Comparing Fermi velocity, mean nearest-neighbour distance, product of resistivity and mean free path and Drude plasma energy in elemental crystals

Here we have 13 elemental crystals, and for each one the table lists the Fermi velocity, mean nearest-neighbour distance, product of resistivity and mean free path and Drude plasma energy, all calculated with PW91 in VASP 6.6.1.

```
crystal,mean Fermi velocity (×10⁵ m/s),mean nearest-neighbour distance (Å),resistivity × mean free path (×10⁻¹⁶ Ω m²),Drude plasma energy (eV)
Al (I4_1/amd),13.60,2.74,4.85,12.3
Si (I4_1/amd),12.71,2.51,6.38,10.4
Rh (fcc),5.84,2.71,3.27,9.9
Nb (bcc),5.47,2.87,3.95,9.1
Sn (I4_1/amd),12.39,3.08,8.45,8.9
Au (fcc),13.30,2.95,8.70,8.7
Mo (bcc),7.83,2.74,6.03,8.6
Pt (fcc),4.06,2.81,3.63,8.4
Mg (hcp),10.40,3.18,9.50,7.7
Pd (fcc),2.78,2.79,4.36,7.0
Na (bcc),10.65,3.62,14.03,6.0
Ca (fcc),3.62,3.89,12.02,4.2
Sc (hcp),2.35,3.21,8.87,3.8
```

As a rough rule in this table, a larger product of resistivity and mean free path goes along with a larger mean nearest-neighbour distance, with some exceptions. Take Si and Pt, though. The product of resistivity and mean free path of Si is larger, 6.38 ×10⁻¹⁶ Ω m² to 3.63 ×10⁻¹⁶ Ω m², but its mean nearest-neighbour distance, at 2.51 Å, is smaller than the 2.81 Å of Pt. Nothing in the table has a mean nearest-neighbour distance above that of Ca, 3.89 Å, or below that of Si, 2.51 Å.